Crystals that contain silver and their densities of states near the Fermi level

For 14 crystals that contain silver, the densities of states near the Fermi level were calculated with PBE. The calculations were run in GPAW, and the results are collected in the table below. Each crystal structure had first been relaxed using r2SCAN. Unlike the other columns, the mean atomic mass comes from the formula alone.

| crystal | mean atomic mass (u) | DOS within 0.2 eV of the Fermi level (states/eV per atom) |
|---|---|---|
| Ag2SiSn (Pmn2_1) | 90.63 | 0.387 |
| TiAg (P4/nmm) | 77.87 | 0.480 |
| Ag3Sb (Pmm2) | 111.34 | 0.294 |
| TlAg2Se2 (I4/mmm) | 115.61 | 0.697 |
| CuAg2Sn (Pmm2) | 99.50 | 0.271 |
| InAgAu (R3m) | 139.89 | 0.345 |
| AgAuPd4Sn4 (Pm) | 120.54 | 0.347 |
| AgBi3 (Cmmm) | 183.70 | 0.553 |
| Ag4Pt (Im-3m) | 125.31 | 0.261 |
| Zr2Ag (I4/mmm) | 96.77 | 0.632 |
| GaAg2 (P-62m) | 95.15 | 0.280 |
| In3Ag (Cmmm) | 113.08 | 0.400 |
| TaAgW3 (Cm) | 168.07 | 0.648 |
| AgAuSn (R3m) | 141.18 | 0.359 |

No clear trend connects the density of states near the Fermi level with the mean atomic mass here. The density of states near the Fermi level ranges from 0.261 states/eV per atom for Ag4Pt to 0.697 states/eV per atom for TlAg2Se2.